**Gallium-doped crystals: distance to the site's neighbours and substitution energy**

For 10 gallium-doped crystals, I computed the distance to the site's neighbours and substitution energy with the unnamed code at the rVV10 level, and the results are collected in the following table.

```
crystal     crystal structure                      defect  mean distance to neighbours (Å)  substitution energy (eV)
ScGe2SbTe5               P3m1  Ga-doped, cell of 36 atoms                             3.08                     -0.14
Sb2Te3                   R-3m  Ga-doped, cell of 35 atoms                             3.04                      0.08
TiTe2               CdI2 type  Ga-doped, cell of 27 atoms                             2.88                      2.05
MgGe2Br6                P-3m1  Ga-doped, cell of 36 atoms                             2.82                      0.23
ZrSeS                      Cm  Ga-doped, cell of 36 atoms                             2.79                      3.99
InSe                      R3m  Ga-doped, cell of 28 atoms                             2.72                      2.45
MoS2                 P6_3/mmc  Ga-doped, cell of 24 atoms                             2.48                      4.49
PdGeS3                   C2/m  Ga-doped, cell of 30 atoms                             2.31                     -0.06
PbO                      Pbcm  Ga-doped, cell of 32 atoms                             2.10                      0.39
CuSn3O4                  P4mm  Ga-doped, cell of 32 atoms                             1.95                     -1.43
```

Ga-doped ScGe2SbTe5 has the largest distance to the site's neighbours in the table, at 3.08 Å, while Ga-doped CuSn3O4 has the smallest, at 1.95 Å. Across this set, the distance to the site's neighbours gives no reliable indication of the substitution energy. Ga-doped MgGe2Br6 and Ga-doped ZrSeS have nearly the same distance to the site's neighbours (2.82 Å and 2.79 Å), yet their substitution energies differ clearly: 0.23 eV against 3.99 eV. Crystals that contain tellurium, of which there are 3, average 3.00 Å in distance to the site's neighbours, while the others average 2.45 Å.

The energies listed are those of neutral defects, where atoms are exchanged with the pure elements.